## Table of longitudinal speed of sound, heat capacity at 300 K, Grüneisen parameter and volume per atom for crystals that contain magnesium

The table lists longitudinal speed of sound, heat capacity at 300 K, Grüneisen parameter and volume per atom for 7 crystals that contain magnesium, calculated with PET-OMAD-S in UPET.

| crystal | structure | longitudinal speed of sound (km/s) | isobaric heat capacity at 300 K (J/(K·mol of atoms)) | Grüneisen parameter at 300 K | volume per atom (Å³) |
|---|---|---|---|---|---|
| Mg3As2 | C2/m | 4.962 | 23.77 | 1.6 | 20.98 |
| K4Mg4SbP3 | I4mm | 4.535 | 23.98 | 1.3 | 26.30 |
| MgCd3Te4 | P-43m | 3.203 | 24.21 | 0.6 | 34.02 |
| Mg5Cd | P-62m | 4.655 | 24.54 | 1.7 | 21.55 |
| Y3MgTl2 | P-3m1 | 3.472 | 24.77 | 1.7 | 25.96 |
| MgCd | Pmma | 3.553 | 24.96 | 1.9 | 20.48 |
| Mg2Cd | Cmcm | 3.923 | 25.07 | 2.0 | 20.88 |

- A larger Grüneisen parameter tends to go with a smaller volume per atom, with some exceptions.
- Compared with Mg3As2, Y3MgTl2 has the larger Grüneisen parameter (1.7 against 1.6), yet its volume per atom of 25.96 Å³ is larger than the 20.98 Å³ of Mg3As2.
- The Grüneisen parameter is largest for Mg2Cd (2.0) and smallest for MgCd3Te4 (0.6).